### Computed density of states near the Fermi level and net spin moment per atom across films that contain copper

For 8 films that contain copper, the density of states near the Fermi level and net spin moment per atom shown below come from calculations with LDA, run in FLEUR. These values rest on structures that had already been relaxed with a different method, PBEsol.

\begin{tabular}{lrrrr}
\hline
crystal & crystal structure & film & DOS within 0.2 eV of the Fermi level (states/eV per atom) & net moment per atom (μB) \\
\hline
Al2CoCu(110) & P4/mmm & 10.1 Å & 0.596 & 0.000 \\
CoNiCu(100) & C2/m & 6.1 Å & 1.545 & 0.714 \\
CoCu(11-20) & R-3m & 8.6 Å & 1.105 & 0.785 \\
Ni2CuPt(110) & – & 8 Å, Cu at the surface & 1.592 & 0.377 \\
Ni3Cu2(0001) & – & 10 Å, Cu at the surface & 1.331 & 0.290 \\
CoNiCu2(110) & Pmmm & 8.1 Å & 1.204 & 0.514 \\
NiCuRu(010) & Imm2 & 3.6 Å & 1.751 & 0.290 \\
Fe5Cu2(110) & – & 14 Å, Cu at the surface & 1.046 & 1.519 \\
\hline
\end{tabular}

Set side by side, the net spin moments per atom and densities of states near the Fermi level in the table do not follow each other in any obvious way. NiCuRu(010) tops the list for density of states near the Fermi level with 1.751 states/eV per atom, while Al2CoCu(110) comes last with 0.596 states/eV per atom.